The table below lists the change in volume per atom and maximum gap near the Fermi level of 9 gallium-doped crystals, calculated with GFN1-xTB in tblite.

| crystal | crystal structure | defect | change in volume (%) | max. gap near the Fermi level (eV) |
|---|---|---|---|---|
| BN | wurtzite | Ga-doped, cell of 72 atoms | 2.6 | 8.899 |
| SiC | wurtzite | Ga-doped, −0.75% biaxial strain in the (0001) plane, cell of 36 atoms | 0.7 | 2.208 |
| Si4SnC5 | P3m1 | Ga-doped, cell of 30 atoms | 1.2 | 1.868 |
| BP | wurtzite | Ga-doped, cell of 36 atoms | 4.5 | 2.204 |
| SiGe | P3m1 | Ga-doped, cell of 32 atoms | 0.8 | 0.296 |
| GeC | P3m1 | Ga-doped, cell of 30 atoms | 0.6 | 2.900 |
| Si5SnC6 | Cm | Ga-doped, cell of 24 atoms | 1.6 | 1.576 |
| SiGe2 | P3m1 | Ga-doped, +4.5% biaxial strain in the (0001) plane, cell of 24 atoms | 0.8 | 0.205 |
| Si5GeN8 | R-3m | Ga-doped, cell of 28 atoms | 1.7 | 1.750 |

No clear connection between the change in volume per atom and the maximum gap near the Fermi level can be discerned in these data. Among the 6 crystals that contain silicon, the change in volume per atom averages 1.1 %, whereas the remaining crystals average 2.6 %.